Ionisation energy and band gap of films with (010) faces

This table covers ionisation energy and band gap for 7 films with (010) faces. The numbers come from calculations. They were run in GPAW 26.7.0 with r2SCAN.

| crystal | crystal structure | film | ionisation energy (eV) | band gap (eV) |
|---|---|---|---|---|
| Ga3As2P(010) | Imm2 | 5.9 Å | 5.472 | 0.668 |
| Ge2BiSbTe5(010) | Cm | 6.1 Å | 4.716 | 1.038 |
| PbSnS2(010) | Amm2 | 10.2 Å | 4.997 | 1.178 |
| NaNO2(010) | Imm2 | 8.1 Å | 6.511 | 2.160 |
| HfO2(010) | P2_1/c | 5.2 Å | 4.008 | 2.407 |
| CaH2(010) | Pnma | 7.1 Å | 4.782 | 3.689 |
| CaF2(010) | Pmc2_1 | 16.7 Å | 8.298 | 6.519 |

There is no clear trend between the band gap and the ionisation energy. High and low values are mixed. The top value of the ionisation energy belongs to CaF2(010): 8.298 eV. The bottom value belongs to HfO2(010): 4.008 eV.